Using PET-OMAD-S in UPET 0.3.1, we calculated the Grüneisen parameter and minimum optical phonon frequency of 11 crystals that contain nickel, and the results are listed below.

```
crystal	structure	Grüneisen parameter at 300 K	min. optical phonon at Γ (cm⁻¹)
TiNiGe	half-Heusler	1.494	241
TiNiSn	half-Heusler	1.487	226
MgNiAs	half-Heusler	1.867	183
ScNiBi	half-Heusler	1.583	175
Ni3Sn	Cu3Au type	1.894	147
TaNbNi2	P4/mmm	2.341	116
NbNiRuSi2	I-4m2	1.936	112
Al3Ni	P-6m2	2.794	111
LuNi2B2C	I4/mmm	1.464	109
NiBiSe	P2_13	1.671	62
AlNi	Pmmn	1.825	61
```

Knowing the Grüneisen parameter of a crystal in this set tells you little about its minimum optical phonon frequency. The Grüneisen parameter of TiNiSn is 1.487, almost the same as the 1.464 of LuNi2B2C. Their minimum optical phonon frequency values are clearly apart, though, at 226 cm⁻¹ and 109 cm⁻¹.